# Table of band gaps for crystals of four elements

Listed below are the band gaps of 11 crystals of four elements. The numbers come from calculations with evGW0@PBEsol as the method and VASP as the code. Structural relaxation was not part of these runs. It had been done before, with r2SCAN. Unlike the other columns, the mean atomic mass needs no calculation. It is fixed by the chemical formula.

| crystal | structure | mean atomic mass (u) | band gap (eV) |
|---|---|---|---|
| AlGaIn2N4 | R3m | 48 | 1.30 |
| GaPbBO4 | Pnma | 50 | 4.67 |
| AlGaTeS2 | Cc | 58 | 3.48 |
| ZnGa2SnN4 | I-42m | 47 | 1.81 |
| AlGa3Te2S4 | Cm | 62 | 3.46 |
| Ga2BAs2P | Imm2 | 55 | 1.02 |
| AlGaIn2P4 | R3m | 56 | 1.81 |
| Cd2BiSbO6 | R3 | 65 | 2.79 |
| AlGa2As2P | Imm2 | 58 | 2.04 |
| Al3GaTe2S4 | Cm | 53 | 3.47 |
| Sc2GaInN4 | Cm | 41 | 2.47 |

For this set of crystals, knowing the band gap says little about the mean atomic mass. Splitting the table into the 3 crystals that contain phosphorus and the rest gives mean band gap values of 1.62 eV and 2.93 eV. Of all crystals in the table, GaPbBO4 has the largest band gap, at 4.67 eV, and Ga2BAs2P the smallest, at 1.02 eV.